Computed lattice parameter c and minimum optical phonon frequency for a set of crystals of space group R-3

The table lists the lattice parameter c and minimum optical phonon frequency of 8 crystals of space group R-3, calculated with r2SCAN+D3(BJ)-ATM in the unnamed code.

```json
[
  {"crystal": "Ba2LaTaO6", "c (Å)": 14.76, "min. optical phonon at Γ (cm⁻¹)": 31.7},
  {"crystal": "CdGeO3", "c (Å)": 14.97, "min. optical phonon at Γ (cm⁻¹)": 115.2},
  {"crystal": "ZnCdC2O6", "c (Å)": 15.58, "min. optical phonon at Γ (cm⁻¹)": 122.8},
  {"crystal": "CaZnC2O6", "c (Å)": 15.94, "min. optical phonon at Γ (cm⁻¹)": 130.3},
  {"crystal": "ZnGeO3", "c (Å)": 13.81, "min. optical phonon at Γ (cm⁻¹)": 135.0},
  {"crystal": "TiZnO3", "c (Å)": 13.83, "min. optical phonon at Γ (cm⁻¹)": 140.9},
  {"crystal": "MgGeO3", "c (Å)": 13.71, "min. optical phonon at Γ (cm⁻¹)": 206.2},
  {"crystal": "TeSeO6", "c (Å)": 12.63, "min. optical phonon at Γ (cm⁻¹)": 234.5}
]
```

A larger lattice parameter c mostly goes with a lower minimum optical phonon frequency in these crystals. An exception is CaZnC2O6: its lattice parameter c is larger than that of Ba2LaTaO6 (15.94 Å against 14.76 Å), yet its minimum optical phonon frequency is higher (130.3 cm⁻¹ against 31.7 cm⁻¹). No crystal in the table exceeds TeSeO6 in minimum optical phonon frequency (234.5 cm⁻¹), and none falls below Ba2LaTaO6 (31.7 cm⁻¹).